**Calculated elastic constant C44, lattice parameter a and elastic constant C13 of crystals of space group P-6m2**

The table below gives the elastic constant C44, lattice parameter a and elastic constant C13 of 8 crystals of space group P-6m2, calculated with rev-vdW-DF2 in VASP 6.6.1. Unlike the other columns, the mean atomic mass is taken from the formula rather than from the calculations.

| crystal | C44 (GPa) | a (Å) | C13 (GPa) | mean atomic mass (u) |
|---|---|---|---|---|
| ReWTe4 | 21 | 3.5914 | 12.62 | 146.7 |
| SiPbC2 | 4 | 3.4752 | 7.03 | 64.8 |
| WMoTe2S2 | 21 | 3.3439 | 12.54 | 99.9 |
| CrMoSe4 | 16 | 3.2533 | 12.13 | 77.3 |
| WMoS4 | 17 | 3.1683 | 11.00 | 68.0 |
| CrMoS4 | 17 | 3.1045 | 11.70 | 46.0 |
| GaBN2 | 12 | 2.9423 | 10.34 | 27.1 |
| WMoO4 | 10 | 2.8248 | 11.57 | 57.3 |

There is a general tendency for the elastic constant C13 to be higher where the elastic constant C44 is higher. This does not hold for WMoS4 and CrMoSe4. The elastic constant C44 of WMoS4 is higher, at 17 GPa against 16 GPa, but its elastic constant C13 is lower, at 11.00 GPa against 12.13 GPa. The 5 crystals that contain molybdenum have a mean elastic constant C13 of 11.79 GPa, the others one of 10.00 GPa.